For 15 crystals that contain silicon, we compute the density of states near the Fermi level, density and volume per atom with PBE, using VASP 6.6.1, and collect the results in the table below. The mean atomic mass does not come from the calculations. It follows directly from the chemical formula.

```
crystal            mean atomic mass (u)  DOS within 0.2 eV of the Fermi level (states/eV per atom)  density (g/cm³)  volume per atom (Å³)
Pt6SiGeSn (P-6)                  154.43                                                        0.2            15.78                16.248
Ta6AlSi (Pm-3)                   142.60                                                        1.3            13.74                17.228
SiSnPb (Cm)                      118.00                                                        0.1             5.99                32.700
ZrPt3Si2Ge2 (Pm)                 109.74                                                        0.5            10.51                17.335
Zn3Pt4Si3 (P2/m)                 106.07                                                        0.2            11.00                16.008
Hf2TiVSi4 (Pmm2)                  71.02                                                        0.6             7.39                15.964
CaZrSi2Sn2 (Imm2)                 70.82                                                        0.5             4.93                23.858
VW2Si6 (Fmmm)                     65.24                                                        0.3             8.07                13.428
LaZn2Si2 (Imm2)                   65.17                                                        0.3             5.70                18.972
ZrHfCo4Si4 (C2/m)                 61.78                                                        0.5             7.63                13.442
NiPdSi2 (Pmc2_1)                  55.32                                                        0.3             6.74                13.625
VSiSnC (P3m1)                     52.44                                                        0.5             4.85                17.954
FeNi3Si2 (P-3m1)                  48.02                                                        0.6             7.28                10.957
Si2GeSnN4 (I-4)                   37.94                                                        0.1             4.88                12.906
NbSi3C4 (P3m1)                    28.15                                                        0.3             4.07                11.483
```

The mean atomic mass and the density mostly rise together: a higher mean atomic mass usually comes with a higher density. Compared with VW2Si6, SiSnPb goes against the trend. It has a higher mean atomic mass, 118.00 u instead of 65.24 u, and still its density of 5.99 g/cm³ is lower than the 8.07 g/cm³ of VW2Si6. The volume per atom explains the result. It is 32.700 Å³ for SiSnPb and 13.428 Å³ for VW2Si6. Density is mean atomic mass divided by this volume, so the roomier structure of SiSnPb makes it the less dense crystal despite its heavier atoms. CaZrSi2Sn2 and FeNi3Si2 also break the trend. The mean atomic mass of CaZrSi2Sn2 is higher (70.82 u versus 48.02 u), yet CaZrSi2Sn2 has a lower density, 4.93 g/cm³ against 7.28 g/cm³. Although its atoms are heavier, CaZrSi2Sn2 is less dense than FeNi3Si2 because each atom occupies more space (23.858 Å³ compared with 10.957 Å³). Density equals mean atomic mass over volume per atom, so this difference decides the result. Averaged over the 3 crystals that contain platinum, the density is 12.43 g/cm³. For the remaining crystals, the mean is 6.77 g/cm³.